# Calculated layer spacing, energy above the bulk and mean nearest-neighbour distance: sheets that contain selenium

Calculated layer spacing, energy above the bulk and mean nearest-neighbour distance of 6 sheets that contain selenium are given below. Method: PET-OMAD-S+D3(BJ). Program: UPET.

```
crystal	form	layer spacing (Å)	energy above the bulk (J/m²)	mean nearest-neighbour distance (Å)
W2SeS3	5 layers	5.97	0.96	2.41
MoSe2	5 layers	6.20	0.94	2.50
BiSb5Te6Se3	2 layers	9.62	0.71	2.95
Bi2TeSe2	3 layers	9.40	0.68	2.91
ZrTiSeS5	2 layers	8.67	0.66	2.33
InSe	3 layers	8.11	0.50	2.63
```

- As a tendency, layer spacing is larger in crystals whose mean nearest-neighbour distance is larger.
- MoSe2 and ZrTiSeS5 depart from this. The mean nearest-neighbour distance of MoSe2 is larger (2.50 Å against 2.33 Å), but its layer spacing is smaller (6.20 Å against 8.67 Å).
- Mean nearest-neighbour distance ranges from 2.33 Å for ZrTiSeS5 to 2.95 Å for BiSb5Te6Se3.